For 16 crystals of space group F-43m that contain oxygen, the band gap and lattice parameter a were calculated with LAK, using VASP, and are collected in the table below.

| crystal | band gap (eV) | a (Å) |
|---|---|---|
| BaSrZrNbO6 | 0.000 | 8.3476 |
| KSrZrNbO6 | 2.916 | 8.2011 |
| BaSrZrTiO6 | 2.939 | 8.1917 |
| SrLiZrNbO6 | 2.984 | 8.1440 |
| KLaHfTiO6 | 2.990 | 8.0529 |
| BaSrHfTiO6 | 3.012 | 8.1504 |
| NaLaHfTiO6 | 3.048 | 8.0037 |
| LiLaHfTiO6 | 3.061 | 7.9884 |
| GeCO4 | 4.013 | 7.1482 |
| BaSrZrHfO6 | 4.113 | 8.3728 |
| Mg4SiSnO8 | 4.218 | 8.3576 |
| TiGeO4 | 4.827 | 8.2409 |
| HfSiO4 | 4.865 | 8.1918 |
| ZrSiO4 | 4.929 | 8.2554 |
| Na4WMoO8 | 4.935 | 9.0494 |
| SiCO4 | 5.635 | 6.8231 |

Of the crystals in the table, Na4WMoO8 has the largest lattice parameter a (9.0494 Å) and SiCO4 has the smallest lattice parameter a (6.8231 Å). The band gap does not rise or fall with the lattice parameter a in any consistent manner here.